Using VASP with r2SCAN, the maximum atomic spin moments were calculated for 10 crystals that contain manganese. The table below shows what came out. The atomic positions and cell shapes come from an earlier relaxation with PBE+U. The mean atomic mass is given for reference. It follows from the formula and is not something the calculations produce.

| crystal | structure | max. spin moment of an atom (μB) | mean atomic mass (u) |
|---|---|---|---|
| Sr2V2MnO9 | P2_1 | 1.76 | 34 |
| LiMnAgF6 | P-3 | 2.85 | 32 |
| Na2MnB2O6 | R-3 | 2.94 | 20 |
| MnCu6O8 | Fm-3m | 4.16 | 38 |
| CsNa7Mn2O6 | C2/m | 4.28 | 31 |
| MnInFeO4 | Imma | 4.41 | 41 |
| K2MnSn2O6 | C222_1 | 4.47 | 42 |
| Rb4MnCd3F12 | R-3m | 4.61 | 48 |
| Rb3MgMn2F9 | P6_3/mmc | 4.61 | 37 |
| Zr2MnTlF11 | C2/m | 4.66 | 43 |

Comparing any two crystals in the table, the one with the higher mean atomic mass will usually have the larger maximum atomic spin moment too. This is a general pattern rather than a rule without exceptions. We can see an exception when we compare Sr2V2MnO9 with Na2MnB2O6. Sr2V2MnO9 has the higher mean atomic mass (34 u against 20 u), and yet its maximum atomic spin moment of 1.76 μB is smaller than the 2.94 μB of Na2MnB2O6. Of all the crystals in the table, Zr2MnTlF11 has the largest maximum atomic spin moment, at 4.66 μB, and Sr2V2MnO9 has the smallest maximum atomic spin moment, at 1.76 μB.